Results for crystals that contain titanium: Fermi velocity and density of states near the Fermi level

This table holds the calculated Fermi velocity and density of states near the Fermi level of 21 crystals that contain titanium. The calculations were done in VASP at the SCAN level. For the geometry, we used structures that had already been relaxed with PBE. The mean atomic mass in the table is not a calculated result. It follows directly from the formula.

| crystal | structure | mean Fermi velocity (×10⁵ m/s) | DOS within 0.2 eV of the Fermi level (states/eV per atom) | mean atomic mass (u) |
|---|---|---|---|---|
| TiAl2Rh | R-3m | 3.139 | 0.936 | 51 |
| TiTaVC | R3m | 2.873 | 0.926 | 73 |
| TiAs | zinc blende | 3.084 | 0.892 | 61 |
| TiTaAg2 | P4/mmm | 4.998 | 0.704 | 111 |
| TiAl2Co | P4/mmm | 3.391 | 0.692 | 40 |
| TiVSi2 | Pmmm | 4.046 | 0.624 | 39 |
| HfTiC | R3m | 3.259 | 0.612 | 79 |
| TiCu | P4/nmm | 3.729 | 0.576 | 56 |
| TiTaSiC | R3m | 4.628 | 0.553 | 67 |
| TiNbSi2 | Pmmm | 4.963 | 0.541 | 49 |
| Ti2SiGe | Pmmm | 3.970 | 0.536 | 49 |
| TiWN2 | R-3m | 5.958 | 0.516 | 65 |
| TiTaSi2 | Pmmm | 5.460 | 0.494 | 71 |
| HfTiSi2 | Pmmm | 4.657 | 0.463 | 71 |
| TiN | rock salt | 7.252 | 0.413 | 31 |
| ZrTiN2 | P4/mmm | 7.445 | 0.412 | 42 |
| ZrTiGe2 | Amm2 | 4.042 | 0.397 | 71 |
| ZrTiN2 | R-3m | 6.815 | 0.394 | 42 |
| ZrTiN2 | P-3m1 | 3.876 | 0.382 | 42 |
| TiNbC2 | P4/mmm | 6.626 | 0.304 | 41 |
| TiTaC2 | P4/mmm | 7.172 | 0.283 | 63 |

In most cases, the crystal with the higher density of states near the Fermi level has the lower Fermi velocity. An exception: TiTaAg2 has a density of states near the Fermi level of 0.704 states/eV per atom and ZrTiN2 (P-3m1) one of 0.382 states/eV per atom, so the density of states near the Fermi level of TiTaAg2 is higher. Even so, the Fermi velocity of TiTaAg2 (4.998 ×10⁵ m/s) is higher than that of ZrTiN2 (P-3m1) (3.876 ×10⁵ m/s). Likewise, TiWN2 does not follow the tendency when set beside ZrTiGe2. Its density of states near the Fermi level (0.516 states/eV per atom) is higher than that of ZrTiGe2 (0.397 states/eV per atom), while its Fermi velocity (5.958 ×10⁵ m/s) is higher than that of ZrTiGe2 (4.042 ×10⁵ m/s).